I run PBEsol calculations in VASP 6.6.1 for 12 crystals that contain tellurium, and the table shows the resulting band gaps. These values use structures that I first relax with PBE. I include the mean atomic mass for comparison, but it comes straight from the formula, not from the calculations.

| crystal | structure | band gap (eV) | mean atomic mass (u) |
|---|---|---|---|
| SrLi2Ta2Te7 | I4/mmm | 0.00 | 113.0 |
| GaIn3Te4 | I422 | 0.00 | 115.6 |
| Ba2CuTe3 | P-6 | 0.00 | 120.2 |
| Pb3TeSe2 | Immm | 0.35 | 151.2 |
| Cd3Te2S | I-4m2 | 0.37 | 104.1 |
| GeSnTeS | Cm | 0.38 | 87.8 |
| Pb6Te5O | C2/m | 0.58 | 158.1 |
| ZnGa2Te4 | Aem2 | 0.76 | 102.2 |
| Mg2ZnCdTe4 | Pm | 1.30 | 92.1 |
| W2TeO9 | Cm | 1.32 | 53.3 |
| Mg3ZnTe4 | P6_3mc | 1.77 | 81.1 |
| Cs2TeCl6 | Fm-3m | 2.71 | 67.3 |

As a rule, though not a strict one, a crystal with a larger band gap has a lower mean atomic mass. Compare Pb6Te5O with SrLi2Ta2Te7. The band gap is 0.58 eV for Pb6Te5O and 0.00 eV for SrLi2Ta2Te7. The mean atomic mass is 158.1 u and 113.0 u. So Pb6Te5O has the larger band gap and yet the higher mean atomic mass.